In the following table, 9 crystals that contain scandium are compared by their minimum direct gap, volume per atom and density. These values come from calculations with PBEsol in GPAW 26.7.0.

```
crystal,minimum direct gap (eV),volume per atom (Å³),density (g/cm³)
NaScHf2O6 (Pmm2),3.4,13.6,6.37
YScAl2N4 (P2/m),0.6,10.5,4.81
ScAgGe2O6 (R-3),2.1,13.4,4.89
ScSnSe2I (I-4m2),0.5,32.4,4.59
YSc2InN4 (I-4m2),0.7,12.3,5.90
ScAlN2 (Cm),1.6,9.8,4.24
ScAlN2 (R3m),3.1,12.4,3.36
ScGeSe2I (I-4m2),0.8,29.4,4.55
Sc2GaN3 (Immm),1.7,10.7,5.23
```

The largest minimum direct gap is found for NaScHf2O6 and the smallest for ScSnSe2I, with values of 3.4 eV and 0.5 eV. The minimum direct gap and the density do not seem to be related in any clear way for these crystals.